The maximum gap near the Fermi level and substitution energy shown here for 11 point defects in crystals that contain phosphorus come from r2SCAN calculations run in the unnamed code.

```
crystal,crystal structure,defect,max. gap near the Fermi level (eV),substitution energy (eV)
AlGaIn2As2P2,Fmm2,"Fe-doped, cell of 32 atoms",0.3,1.931
Cu2WP2Cl2,–,"Ta-doped, sheet, cell of 28 atoms",0.5,-1.151
BeSnAsP,Cc,"B-doped, cell of 32 atoms",0.6,1.831
InP,zinc blende,"Ru-doped, cell of 32 atoms",0.7,1.836
YAlAsP,Pmm2,"Te-doped, cell of 32 atoms",0.9,0.353
CdSiP2,I-42d,"Ni-doped, cell of 32 atoms",1.0,2.001
Na2Ge3P3,C2/m,"Mg-doped, cell of 32 atoms",1.0,1.457
ZrTiP2Cl2,–,"Ga-doped, sheet, cell of 36 atoms",1.2,2.228
BeCdGe2P4,I-4,"Hg-doped, cell of 40 atoms",1.2,0.576
Zn2PN3,Cmc2_1,"Se-doped, cell of 36 atoms",1.3,4.062
GaP,wurtzite,"B-doped, cell of 36 atoms",1.6,1.268
```

The substitution energy ranges from −1.151 eV for Ta-doped Cu2WP2Cl2 up to 4.062 eV for Se-doped Zn2PN3. There is no clear connection between the maximum gap near the Fermi level and the substitution energy for these crystals.

Defects are treated as neutral here, and the energies are for atoms exchanged with the pure elements.